# Table of gap between filled and empty levels, outward shift of the neighbours and maximum shift of a host atom for oxygen vacancies in crystals that contain oxygen

This table covers 9 oxygen vacancies in crystals that contain oxygen. For each one it gives the gap between filled and empty levels, outward shift of the neighbours and maximum shift of a host atom. We calculated these with PBEsol, using VASP.

| crystal | crystal structure | defect | gap between filled and empty levels (eV) | mean outward shift of neighbours (Å) | max. shift of a host atom (Å) |
|---|---|---|---|---|---|
| Pb2TeO5 | C2/c | O vacancy (site 2 of 3), cell of 31 atoms | 2.0 | -0.1 | 0.4 |
| Mg2ZnO3 | P2/m | O vacancy (site 4 of 4), cell of 47 atoms | 1.9 | 0.0 | 0.2 |
| Sr2TiSnO6 | I4/m | O vacancy (6-fold site), cell of 29 atoms | 1.6 | -0.1 | 0.3 |
| SiSn3O8 | Cmmm | O vacancy (next to 3 Sn), cell of 23 atoms | 1.5 | -0.1 | 0.2 |
| TiGeO4 | Cmmm | O vacancy (next to 1 Ge and 2 Ti), cell of 23 atoms | 1.1 | -0.2 | 0.7 |
| Cu2O | P4_2/nnm | O vacancy, +0.8% biaxial strain in the (001) plane, cell of 23 atoms | 0.9 | -0.3 | 0.3 |
| Ti2SnPb3O9 | Pm | O vacancy (site 5 of 9), cell of 29 atoms | 0.7 | 0.1 | 0.2 |
| HfTi2VO8 | P2/m | O vacancy (next to 2 Ti and 1 V), cell of 23 atoms | 0.0 | 0.2 | 0.2 |
| WO3 | Cmmm | O vacancy (site 2 of 2), +0.75% biaxial strain in the (110) plane, cell of 31 atoms | 0.0 | 0.2 | 0.2 |

The maximum shift of a host atom and the outward shift of the neighbours tend to move in opposite directions. A crystal with a larger maximum shift of a host atom usually has a smaller outward shift of the neighbours. The trend does not hold for the O vacancy in Pb2TeO5 and the O vacancy in Cu2O. The O vacancy in Pb2TeO5 has a maximum shift of a host atom of 0.4 Å and the O vacancy in Cu2O one of 0.3 Å. Still, the outward shift of the neighbours of the O vacancy in Pb2TeO5 is larger: -0.1 Å against -0.3 Å.